Minimum direct gap and electron affinity: films with (010) faces

This table holds calculated minimum direct gap and electron affinity for 13 films with (010) faces. The method is r2SCAN, and the program is VASP. The crystal structures were relaxed beforehand with PBEsol, a different method from the one used here.

| crystal | crystal structure | film | minimum direct gap (eV) | electron affinity (eV) |
|---|---|---|---|---|
| Al3GaSb3P(010) | Cm | 10.6 Å | 1.1 | 4.36 |
| Al2SiGeO7(010) | Cm | 11.8 Å | 3.7 | 3.86 |
| ZrO2(010) | Pnma | 4.0 Å | 5.4 | 2.37 |
| Sc3AlInN5(010) | Cm | 4.5 Å | 2.2 | 1.93 |
| Ga2AsP(010) | Cm | 17.6 Å | 1.7 | 3.81 |
| AlGa3As2P2(010) | Cm | 3.9 Å | 2.3 | 3.67 |
| Al2InP3(010) | Imm2 | 5.9 Å | 0.9 | 5.16 |
| Cd3Se2S(010) | Imm2 | 19.1 Å | 1.5 | 4.54 |
| LaCO(010) | C2/m | 4.0 Å | 4.1 | 1.17 |
| Al2GaSb3(010) | Imm2 | 13.0 Å | 1.4 | 4.11 |
| Si2N2O(010) | Cmc2_1 | 5.5 Å | 3.3 | 3.50 |
| B2AsN(010) | C2/m | 6.6 Å | 0.5 | 4.78 |
| BaCSNCl(010) | P2_1/m | 9.1 Å | 4.5 | 1.48 |

Crystals with a larger electron affinity mostly have a smaller minimum direct gap. Compare Al2SiGeO7(010) and Sc3AlInN5(010). The electron affinity of Al2SiGeO7(010) is larger, 3.86 eV against 1.93 eV, but its minimum direct gap is larger: 3.7 eV against 2.2 eV. The minimum direct gap ranges from 0.5 eV for B2AsN(010) up to 5.4 eV for ZrO2(010). Averaged over the 4 crystals that contain oxygen, the minimum direct gap is 4.1 eV. Over the remaining ones it is 1.8 eV. Al2SiGeO7(010) and Ga2AsP(010) have nearly the same electron affinity, 3.86 eV and 3.81 eV, but clearly different minimum direct gaps: 3.7 eV against 1.7 eV.